Computed values of defect formation energy, density of states near the Fermi level and maximum shift of a host atom for point defects in crystals that contain copper

We start with 7 point defects in crystals that contain copper. Their defect formation energy, density of states near the Fermi level and maximum shift of a host atom were calculated with PBEsol in the unnamed plane-wave code, and the table shows the results.

| crystal | crystal structure | defect | defect formation energy (eV) | DOS within 0.4 eV of the Fermi level (states/eV per atom) | max. shift of a host atom (Å) |
|---|---|---|---|---|---|
| Cu3AsS4 | P-43m | Cl interstitial, cell of 33 atoms | 1.36 | 0.348 | 2.533 |
| CuAsS | Pnma | S interstitial, cell of 25 atoms | 1.24 | 0.101 | 1.068 |
| CoCu2Ag | Pmm2 | C interstitial, cell of 33 atoms | 0.89 | 0.761 | 0.380 |
| Cu5AgSn2 | Pmm2 | Cu vacancy (site 3 of 3), cell of 31 atoms | 0.22 | 0.281 | 0.311 |
| Cu6GeSn | Pmm2 | Sn vacancy, cell of 31 atoms | 1.68 | 0.290 | 0.161 |
| Al3Cu2 | C2/m | Al-on-Cu antisite, cell of 35 atoms | 0.66 | 0.307 | 0.149 |
| Al7Cu | P2/m | C interstitial, cell of 33 atoms | 1.42 | 0.387 | 0.120 |

The density of states near the Fermi level is highest for the C interstitial in CoCu2Ag (0.761 states/eV per atom) and lowest for the S interstitial in CuAsS (0.101 states/eV per atom). We looked for a connection between maximum shift of a host atom and density of states near the Fermi level in these data but found none that is clear. The defects are taken as neutral. Their energies are given for atoms exchanged with the pure elements.